We calculated the maximum atomic spin moment and band gap of 6 crystals of space group I-4m2 that contain oxygen with HSE06, using VASP 6.6.1, and the results are collected in the following table. These calculations were performed on structures relaxed earlier with PBEsol.

| crystal | max. spin moment of an atom (μB) | band gap (eV) |
|---|---|---|
| TiNbO4 | 0.6 | 0.0 |
| LiCr4SbO8 | 2.9 | 2.5 |
| LiCr4AsO8 | 2.9 | 2.6 |
| NbFeO4 | 4.2 | 2.7 |
| LiCr4BiO8 | 2.9 | 3.2 |
| TaFeO4 | 4.2 | 3.5 |

Among the crystals considered, TaFeO4 has the largest band gap (3.5 eV) and TiNbO4 the smallest (0.0 eV). Crystals with a larger maximum atomic spin moment tend to have a larger band gap as well.

An exception is NbFeO4: its maximum atomic spin moment (4.2 μB) is larger than that of LiCr4BiO8 (2.9 μB), yet its band gap (2.7 eV) is smaller than that of LiCr4BiO8 (3.2 eV). Replacing one element by the next member of its group does not shift the band gap in a single direction: LiCr4AsO8 2.6 eV, LiCr4SbO8 2.5 eV, LiCr4BiO8 3.2 eV.

Calculations of this kind do not establish whether all of these crystals can be made, and some of them exist only on paper.